Here you find 6 crystals that contain selenium, each with its refractive index at 589 nm and refractive index at 193 nm. These numbers come from r2SCAN (shifted to the HSE12 gap) calculations run in VASP.

| crystal | refractive index at 589 nm | refractive index at 193 nm |
|---|---|---|
| AlGaTeSeS (Cc) | 2.485 | 2.750 |
| ZnCu2GeSe4 (I-42m) | 3.311 | 2.463 |
| Al3GaTe2Se2S2 (P1) | 2.434 | 2.878 |
| AlGa3Te2Se2S2 (P1) | 2.556 | 2.618 |
| Ga2TeSeS (Cc) | 2.596 | 2.507 |
| Al2TeSeS (Cc) | 2.413 | 2.767 |

In most cases, the crystal with the higher refractive index at 589 nm has the lower refractive index at 193 nm. Al3GaTe2Se2S2 and Al2TeSeS go against this tendency. With a refractive index at 589 nm of 2.434, Al3GaTe2Se2S2 is above Al2TeSeS (2.413), while the refractive index at 193 nm of Al3GaTe2Se2S2, 2.878, is higher than that of Al2TeSeS, 2.767. Looking at the refractive index at 589 nm column, the values range from 2.413 for Al2TeSeS up to 3.311 for ZnCu2GeSe4.